Here we have 11 films with (100) faces that contain oxygen. For each one the table gives the minimum direct gap and ionisation energy. These are calculated values, from LDA runs in SIESTA. A note on structures. These were relaxed with PBEsol before the calculations here.

```
crystal          crystal structure                   film  minimum direct gap (eV)  ionisation energy (eV)
Mg3Zn2O5(100)                 C2/m                  4.3 Å                    0.206                     4.3
Li3Al2GaO6(100)               C2/m                  4.3 Å                    2.322                     4.9
MgZnO2(100)                   Pmmn                  6.0 Å                    1.044                     4.9
Sr2MgWO6(100)                 I4/m                 11.1 Å                    1.721                     5.4
Sr2ScVO6(100)                 I4/m                  8.3 Å                    1.643                     6.1
Zr3S2O4(100)                     –  8 Å, S at the surface                    1.667                     6.5
MgSiO3(100)                   C2/m                 15.5 Å                    3.136                     6.8
GaInO3(100)                   C2/m                  6.3 Å                    1.915                     7.1
NbGaO4(100)                   C2/m                  6.0 Å                    3.624                     7.8
LiTaO3(100)                   Cmcm                  9.9 Å                    3.222                     7.9
AlNO4(100)                    P2_1                  7.8 Å                    2.079                     8.2
```

There is a trend here. As the minimum direct gap goes up, the ionisation energy tends to go up too. Expect some exceptions. Not every pair follows the trend. For Li3Al2GaO6(100) the minimum direct gap is 2.322 eV and the ionisation energy is 4.9 eV. For Zr3S2O4(100) they are 1.667 eV and 6.5 eV. So Li3Al2GaO6(100) has the larger minimum direct gap, but its ionisation energy is lower. Which crystal has the largest minimum direct gap? It is NbGaO4(100), at 3.624 eV. The smallest belongs to Mg3Zn2O5(100), at 0.206 eV.